### Table of maximum atomic spin moment and formation energy for crystals that contain nickel

Calculations with PBE+U in VASP 6.6.1 gave the maximum atomic spin moment and formation energy of 18 crystals that contain nickel shown in the table.

| crystal | structure | max. spin moment of an atom (μB) | formation energy (eV/atom) |
|---|---|---|---|
| NaZrNiF7 | Cmcm | 1.86 | −3.32 |
| Rb2KNi2F7 | I4/mmm | 1.83 | −2.71 |
| Ba3LaNiO6 | R-3c | 1.60 | −2.72 |
| ScNi6O8 | P-1 | 1.73 | −1.36 |
| NiHgP2O7 | C2/c | 1.82 | −2.08 |
| KLi7Ni2O6 | C2/m | 1.63 | −1.73 |
| Li3TiNi3O8 | C2/c | 1.75 | −1.91 |
| CsFeNiF5 | Imma | 3.77 | −2.58 |
| KNiCu2F7 | C2/c | 1.84 | −2.14 |
| CsNiSiO4 | P31c | 2.15 | −2.14 |
| Ba5Ni4CO13 | Pm | 1.58 | −2.08 |
| RbNa2Ni3F9 | P6_3/mmc | 1.82 | −2.57 |
| Ni2SO6 | P4_2/mnm | 1.70 | −1.05 |
| BaY2Ni2O7 | I4/mmm | 1.43 | −2.58 |
| Rb6Ni2O5 | P4_2/mnm | 1.60 | −1.22 |
| Li3Fe2NiO6 | C2/m | 4.23 | −1.80 |
| GdAl2Ni9 | R-3m | 6.91 | −0.29 |
| RbNi2F5 | Imma | 1.85 | −2.41 |

Maximum atomic spin moment and formation energy show no clear relation in this table. Maximum atomic spin moment: maximum 6.91 μB for GdAl2Ni9, minimum 1.43 μB for BaY2Ni2O7. These calculations do not show whether all of these crystals can be made. Some exist only on paper.